## Summary of elastic constant C13, shear modulus, elastic constant C44 and longitudinal speed of sound across crystals of space group P3m1

Calculated elastic constant C13, shear modulus, elastic constant C44 and longitudinal speed of sound for 9 crystals of space group P3m1 are tabulated here. Method: PET-OMat-S, program: UPET 0.3.1.

| crystal | C13 (GPa) | shear modulus (GPa) | C44 (GPa) | longitudinal speed of sound (km/s) |
|---|---|---|---|---|
| In5Ni2Ag2Bi | 44.71 | 14.6 | 14.3 | 3.1 |
| Ga3CoCu | 56.15 | 59.0 | 54.6 | 5.0 |
| Co3Ni5Si2Ge2 | 103.51 | 51.1 | 48.4 | 5.7 |
| Ta3NbN2 | 196.20 | 80.1 | 71.7 | 5.1 |
| MgHgTeSe | 22.64 | 13.8 | 11.4 | 3.2 |
| Co2NCl | 49.59 | 29.2 | 31.5 | 4.8 |
| CuAgSnBi | 42.11 | 14.1 | 18.6 | 2.9 |
| MnCoRu2 | 141.24 | 145.8 | 130.1 | 6.5 |
| FeCo3Ni2 | 59.56 | 82.9 | 69.3 | 5.4 |

Crystals with a higher longitudinal speed of sound mostly have a higher elastic constant C13. Not every pair follows this. For Co3Ni5Si2Ge2 the longitudinal speed of sound is 5.7 km/s, for Ta3NbN2 it is 5.1 km/s, yet the elastic constant C13 of Co3Ni5Si2Ge2, at 103.51 GPa, is lower than the 196.20 GPa of Ta3NbN2.